### Table of point defects in crystals that contain titanium with their maximum shift of a host atom, outward shift of the neighbours and defect formation energy

For 6 point defects in crystals that contain titanium, the table gives maximum shift of a host atom, outward shift of the neighbours and defect formation energy. Everything in it was computed with PET-OMat-S in UPET.

\begin{tabular}{lrrrrr}
\hline
crystal & crystal structure & defect & max. shift of a host atom (Å) & mean outward shift of neighbours (Å) & defect formation energy (eV) \\
\hline
TiTaNbC3 & I4mm & Ti-on-Nb antisite, cell of 30 atoms & 0.03 & -0.03 & -0.878 \\
HfTi2CN2 & I4/mmm & Hf-on-Ti antisite, cell of 30 atoms & 0.06 & 0.03 & -0.283 \\
Ti3NbAl2C2 & P3m1 & C vacancy (next to 6 Ti), cell of 31 atoms & 0.06 & 0.06 & 2.937 \\
TiN & NiAs type & Ti vacancy, cell of 47 atoms & 0.07 & 0.07 & 0.982 \\
TiCdAsP & R3m & As-on-P antisite, +1\% biaxial strain in the (0001) plane, cell of 32 atoms & 0.12 & 0.09 & 0.183 \\
ZrTiO4 & Pnc2 & Zr-on-Ti antisite, cell of 24 atoms & 0.14 & 0.12 & -1.052 \\
\hline
\end{tabular}

The Zr-on-Ti antisite in ZrTiO4 has the largest outward shift of the neighbours in the table (0.12 Å), and the Ti-on-Nb antisite in TiTaNbC3 has the smallest outward shift of the neighbours (-0.03 Å). Going up in maximum shift of a host atom, the outward shift of the neighbours mostly goes up as well: a larger maximum shift of a host atom tends to come with a larger outward shift of the neighbours. Split the table by whether the crystals contain carbon: the 3 that do average 0.02 Å in outward shift of the neighbours, the others 0.09 Å.

These are neutral defects, with energies given for atom exchange with the pure elements.